The table below lists the ionisation energy, electron affinity and minimum direct gap of 11 films with (11-20) faces. I calculated all values with PBE+D3 in CP2K. The structures used here had already been relaxed with PBE.

| crystal | crystal structure | film | ionisation energy (eV) | electron affinity (eV) | minimum direct gap (eV) |
|---|---|---|---|---|---|
| CdS(11-20) | wurtzite | 10.5 Å | 6.057 | 4.339 | 1.72 |
| ZnCdTeSe(11-20) | R3m | 8.8 Å | 5.353 | 3.870 | 1.48 |
| CaCd2As2(11-20) | P-3m1 | 8.9 Å | 4.266 | 3.867 | 0.40 |
| GaInSb2(11-20) | R3m | 4.5 Å | 4.893 | 3.858 | 1.32 |
| Ge5Sn(11-20) | P3m1 | 8.4 Å, H-capped | 4.564 | 3.842 | 0.86 |
| InAlSb2(11-20) | R3m | 4.5 Å | 4.964 | 3.731 | 1.39 |
| Cd5Te4S(11-20) | R3m | 4.6 Å | 5.535 | 3.462 | 2.07 |
| Na3Li3Sb2(11-20) | P3m1 | 10.1 Å | 3.365 | 2.666 | 0.70 |
| LiMgH3(11-20) | R3c | 9.9 Å | 5.587 | 2.458 | 3.50 |
| K4ZnP2(11-20) | R-3m | 11.3 Å | 2.705 | 2.175 | 0.54 |
| LaLuO3(11-20) | P3m1 | 5.6 Å | 3.955 | 1.356 | 2.93 |

Among these crystals, the minimum direct gap of LiMgH3(11-20) is largest, at 3.50 eV, while that of CaCd2As2(11-20) is smallest, at 0.40 eV. Crystals with a larger minimum direct gap mostly have a higher ionisation energy as well. The tendency does not hold for LaLuO3(11-20) and InAlSb2(11-20): although the minimum direct gap of LaLuO3(11-20) (2.93 eV) is larger than that of InAlSb2(11-20) (1.39 eV), the ionisation energy of LaLuO3(11-20) (3.955 eV) is lower than that of InAlSb2(11-20) (4.964 eV).